Films with (11-20) faces: work function, maximum atomic spin moment, surface energy and density of states near the Fermi level

For each of 7 films with (11-20) faces, work function, maximum atomic spin moment, surface energy and density of states near the Fermi level are given. These were obtained with PBEsol, run in VASP.

| crystal | crystal structure | film | work function (eV) | max. spin moment of an atom (μB) | surface energy (J/m²) | DOS within 0.2 eV of the Fermi level (states/eV per atom) |
|---|---|---|---|---|---|---|
| AlCo2(11-20) | P-3m1 | 4.0 Å | 4.6 | 1.381 | 2.31 | 1.345 |
| CoW(11-20) | WC type | 4.0 Å | 4.3 | 1.174 | 3.04 | 1.278 |
| CoCu(11-20) | WC type | 3.7 Å | 4.6 | 1.872 | 2.31 | 1.077 |
| Mn2Co2SiGe(11-20) | P-6m2 | 6.0 Å | 4.8 | 2.769 | 2.19 | 0.940 |
| Fe2Ni2AsP(11-20) | R-3m | 7.4 Å | 4.7 | 2.290 | 1.51 | 0.670 |
| Hf2CrCN2(11-20) | P3m1 | 4.8 Å | 3.6 | 1.992 | 3.20 | 0.468 |
| ZnCrTe2(11-20) | R-3m | 3.9 Å | 4.5 | 3.628 | 0.47 | 0.397 |

A larger maximum atomic spin moment mostly goes with a lower surface energy here. The trend is not followed by Hf2CrCN2(11-20) and AlCo2(11-20). The maximum atomic spin moment of Hf2CrCN2(11-20) is larger (1.992 μB, against 1.381 μB for AlCo2(11-20)), while the surface energy of Hf2CrCN2(11-20), at 3.20 J/m², is higher than the 2.31 J/m² of AlCo2(11-20). The surface energy ranges from 0.47 J/m² for ZnCrTe2(11-20) to 3.20 J/m² for Hf2CrCN2(11-20).